**Point defects in crystals that contain silicon: density of states near the Fermi level, outward shift of the neighbours, maximum shift of a host atom and defect formation energy**

This table holds calculated density of states near the Fermi level, outward shift of the neighbours, maximum shift of a host atom and defect formation energy for 10 point defects in crystals that contain silicon. The method was PBE, and the program was the unnamed code.

<table>
<tr><th>crystal</th><th>crystal structure</th><th>defect</th><th>DOS within 0.4 eV of the Fermi level (states/eV per atom)</th><th>mean outward shift of neighbours (Å)</th><th>max. shift of a host atom (Å)</th><th>defect formation energy (eV)</th></tr>
<tr><td>Si2C</td><td>P3m1</td><td>C-on-Si antisite (next to 4 C), cell of 24 atoms</td><td>0.22</td><td>−0.2</td><td>0.2</td><td>3.846</td></tr>
<tr><td>Pt3IrSi4</td><td>Pm</td><td>Ir vacancy, cell of 31 atoms</td><td>0.22</td><td>−0.1</td><td>0.2</td><td>1.896</td></tr>
<tr><td>Co3NiSi8</td><td>Pmmm</td><td>Co vacancy (site 2 of 2), cell of 23 atoms</td><td>0.26</td><td>−0.1</td><td>0.1</td><td>2.518</td></tr>
<tr><td>LaIrSi3</td><td>I4mm</td><td>Ir vacancy, cell of 24 atoms</td><td>0.35</td><td>−0.1</td><td>0.2</td><td>3.639</td></tr>
<tr><td>VSi2</td><td>P6_422</td><td>V vacancy, cell of 26 atoms</td><td>0.44</td><td>0.0</td><td>0.1</td><td>1.718</td></tr>
<tr><td>Ti2SiGe</td><td>P2/m</td><td>Ti vacancy, cell of 23 atoms</td><td>0.70</td><td>0.0</td><td>0.1</td><td>1.824</td></tr>
<tr><td>VWSi2Ge2</td><td>Amm2</td><td>V-on-W antisite, cell of 36 atoms</td><td>0.37</td><td>0.0</td><td>0.0</td><td>−0.382</td></tr>
<tr><td>Co2Si</td><td>Pnma</td><td>Co-on-Si antisite, cell of 24 atoms</td><td>0.95</td><td>0.0</td><td>0.1</td><td>2.610</td></tr>
<tr><td>LaMn2Si2</td><td>I4/mmm</td><td>Si-on-Mn antisite, cell of 25 atoms</td><td>0.69</td><td>0.1</td><td>0.1</td><td>0.564</td></tr>
<tr><td>NbReSi</td><td>P-62m</td><td>Re-on-Si antisite (6-fold site), cell of 27 atoms</td><td>0.58</td><td>0.1</td><td>0.2</td><td>2.690</td></tr>
</table>

A higher density of states near the Fermi level usually goes with a larger outward shift of the neighbours in this table. The trend fails for the Co-on-Si antisite in Co2Si against the Re-on-Si antisite in NbReSi. Density of states near the Fermi level: 0.95 states/eV per atom and 0.58 states/eV per atom. Outward shift of the neighbours: 0.0 Å and 0.1 Å. The outward shift of the neighbours of the Co-on-Si antisite in Co2Si is smaller despite the higher density of states near the Fermi level.

The defects carry no charge. Atoms added or removed are exchanged with the pure elements.